Minimum optical phonon frequency, formation energy and maximum zone-centre phonon frequency without LO shift of crystals of space group P-6m2

For 13 crystals of space group P-6m2, minimum optical phonon frequency, formation energy and maximum zone-centre phonon frequency without LO shift were computed using r2SCAN in the unnamed code, and the results are collected below.

| crystal | min. optical phonon at Γ (cm⁻¹) | formation energy (eV/atom) | max. phonon at Γ, no LO shift (cm⁻¹) |
|---|---|---|---|
| Sc2InCuO4 | 47.9 | -2.66 | 718 |
| YGaIn2O6 | -49.4 | -2.26 | 690 |
| LaScO3 | 104.5 | -3.44 | 656 |
| LaYO3 | 94.6 | -3.51 | 614 |
| RuMo3N4 | -219.1 | -0.14 | 603 |
| CaZnO2 | -143.2 | -2.21 | 535 |
| Nb4Se3S | 93.9 | -0.81 | 370 |
| CaLiGa | 48.7 | -0.29 | 339 |
| NbCo6Mo | 137.1 | 0.06 | 307 |
| Al3In | 37.3 | 0.15 | 306 |
| Cu2PdSn | 76.6 | 0.09 | 272 |
| CuAuSn2 | 47.2 | -0.08 | 224 |
| Au2PdSn | 82.0 | -0.01 | 164 |

Broadly, where the maximum zone-centre phonon frequency without LO shift is higher, the formation energy is lower. Not every pair fits. Al3In has 306 cm⁻¹ for the maximum zone-centre phonon frequency without LO shift and Au2PdSn has 164 cm⁻¹, but the formation energy of Al3In (0.15 eV/atom) is higher than that of Au2PdSn (-0.01 eV/atom). Compare LaYO3 and RuMo3N4. Their maximum zone-centre phonon frequencies without LO shift almost match (614 cm⁻¹, 603 cm⁻¹), while their formation energies differ clearly (-3.51 eV/atom, -0.14 eV/atom).

Phonon table: frequencies listed as negative are imaginary. An imaginary frequency shows that this form of the structure is not stable.